**Computed net spin moment per atom, formation energy and volume per atom of crystals of space group Im-3m**

Below are the net spin moment per atom, formation energy and volume per atom of 10 crystals of space group Im-3m, all calculated with PBE using VASP.

<table>
<tr><th>crystal</th><th>net moment per atom (μB)</th><th>formation energy (eV/atom)</th><th>volume per atom (Å³)</th></tr>
<tr><td>Fe7Co</td><td>2.3</td><td>-0.022</td><td>11.47</td></tr>
<tr><td>Lu4Al12Ni</td><td>0.0</td><td>-0.444</td><td>18.07</td></tr>
<tr><td>CoW7</td><td>0.2</td><td>0.114</td><td>15.63</td></tr>
<tr><td>Lu3Ga2Co6</td><td>0.4</td><td>-0.365</td><td>15.36</td></tr>
<tr><td>Y6Al4Ni12Pt</td><td>0.0</td><td>-0.611</td><td>16.00</td></tr>
<tr><td>La6Ni12Ag4Pd</td><td>0.0</td><td>-0.271</td><td>18.00</td></tr>
<tr><td>Hf4Mn7Si6</td><td>0.6</td><td>-0.524</td><td>14.34</td></tr>
<tr><td>Al3FeCo4</td><td>0.6</td><td>-0.464</td><td>11.55</td></tr>
<tr><td>Y4VGa12</td><td>0.0</td><td>-0.520</td><td>19.10</td></tr>
<tr><td>Y4Ga12Fe</td><td>0.1</td><td>-0.536</td><td>18.76</td></tr>
</table>

Crystals that contain iron (3 of them) average 1.0 μB in net spin moment per atom, while the others average 0.2 μB. Where the net spin moment per atom is larger, the volume per atom is mostly smaller. Against this trend, Y4Ga12Fe has a volume per atom of 18.76 Å³, which is larger than the 16.00 Å³ of Y6Al4Ni12Pt, although its net spin moment per atom of 0.1 μB is larger than the 0.0 μB of Y6Al4Ni12Pt.